### Computed volume per atom and density for a set of crystals of four elements

Table 1 gives calculated values of volume per atom and density for 15 crystals of four elements. The calculations used PET-MAD-S 1.6 and were run in UPET 0.3.1. Unlike the other columns, the mean atomic mass comes from the formula alone.

```
crystal     structure  mean atomic mass (u)  volume per atom (Å³)  density (g/cm³)
AlGa3As3P         R3m                  61.5                  22.2            4.601
CoNiRuGe6        P3m1                  72.7                  15.4            7.817
RbYCdN2            Pm                  63.0                  24.6            4.247
Ga2In2AsP3       Amm2                  67.1                  23.5            4.738
Ti2TaVSi8        C222                  46.0                  13.6            5.623
SrCdAsBr         Pmm2                  88.7                  31.3            4.707
Cs2LiGaF6       P-3m1                  45.6                  16.9            4.492
GaIn2AsN2        P3m1                  67.0                  17.5            6.351
TiAlIrW         F-43m                 112.7                  14.9           12.583
Cu2AuAsSe4      P-42m                  89.4                  22.9            6.488
InHClF           Pmmm                  42.6                  19.8            3.574
SiSbAsO7         P6_3                  33.7                  13.8            4.063
Al2GaBP4         P3m1                  32.3                  18.3            2.939
MgCd2SnO4        Pmm2                  54.0                  15.6            5.756
Y2GaInO6           R3                  45.8                  12.8            5.951
```

In most cases, a higher density goes with a higher mean atomic mass. One exception concerns Y2GaInO6 and RbYCdN2. Of the two, Y2GaInO6 has the higher density, at 5.951 g/cm³ compared with 4.247 g/cm³. Its mean atomic mass of 45.8 u is nevertheless lower than the 63.0 u found for RbYCdN2. Although the atoms of RbYCdN2 are heavier than those of Y2GaInO6, RbYCdN2 is less dense. The reason is its volume per atom of 24.6 Å³, compared with 12.8 Å³. Density is mean atomic mass divided by this volume. At 12.583 g/cm³, the density of TiAlIrW is the highest in the set. At 2.939 g/cm³, that of Al2GaBP4 is the lowest.